# Refractive index and lattice parameter a of crystals of space group P31m

Table below has 12 crystals of space group P31m. Columns: refractive index and lattice parameter a. All values calculated with PBE in VASP 6.6.1.

| crystal | long-wavelength refractive index | a (Å) |
|---|---|---|
| AlGa5N6 | 2.381 | 5.547 |
| Al5GaN6 | 2.177 | 5.442 |
| Al5InN6 | 2.240 | 5.540 |
| Al5InAs6 | 3.180 | 7.090 |
| Al5GaP6 | 2.922 | 6.730 |
| Si5SnC6 | 2.763 | 5.493 |
| Zn5CdS6 | 2.429 | 6.761 |
| ScAl5N6 | 2.239 | 5.551 |
| Al3Ga2InN6 | 2.338 | 5.593 |
| Li3Al2GaO6 | 1.813 | 5.359 |
| Al5InP6 | 2.928 | 6.814 |
| ZnBe5O6 | 1.825 | 4.871 |

Al5InAs6 has the highest refractive index in the table, 3.180. Li3Al2GaO6 has the lowest, 1.813. Where the lattice parameter a is larger, the refractive index is mostly higher as well. Compare ScAl5N6 and Si5SnC6. ScAl5N6 has the larger lattice parameter a, 5.551 Å against 5.493 Å. But its refractive index is lower, 2.239 against 2.763. One element changes down a group: Al5InN6 2.240, Al5InP6 2.928, Al5InAs6 3.180. Refractive index rises at each step. Al5GaN6 and Si5SnC6 barely differ in lattice parameter a (5.442 Å, 5.493 Å). In refractive index they are well apart (2.177, 2.763).